**Computed work function and density of states near the Fermi level for films with (11-20) faces that contain nitrogen**

The table below lists the work function and density of states near the Fermi level of 6 films with (11-20) faces that contain nitrogen, calculated with rev-vdW-DF2 in CP2K. The calculations were performed on crystal structures that had first been relaxed with PBEsol.

\begin{tabular}{lrrrr}
\hline
crystal & crystal structure & film & work function (eV) & DOS within 0.2 eV of the Fermi level (states/eV per atom) \\
\hline
Re3N(11-20) & P-6m2 & 5.6 Å & 4.94 & 0.62 \\
TaNbN(11-20) & P3m1 & 7.7 Å & 3.93 & 0.62 \\
HfTaCN(11-20) & R3m & 4.7 Å & 4.16 & 0.52 \\
TaN(11-20) & WC type & 10.2 Å & 4.65 & 0.42 \\
Ti3AlN4(11-20) & P3m1 & 8.0 Å & 3.71 & 0.39 \\
ZrHfCN(11-20) & R3m & 8.1 Å & 3.47 & 0.27 \\
\hline
\end{tabular}

A tendency can be observed for the work function to be larger in crystals whose density of states near the Fermi level is higher, though not without exceptions. Compared with TaN(11-20), TaNbN(11-20) has the higher density of states near the Fermi level (0.62 states/eV per atom against 0.42 states/eV per atom) and nevertheless the smaller work function (3.93 eV against 4.65 eV), contrary to the tendency.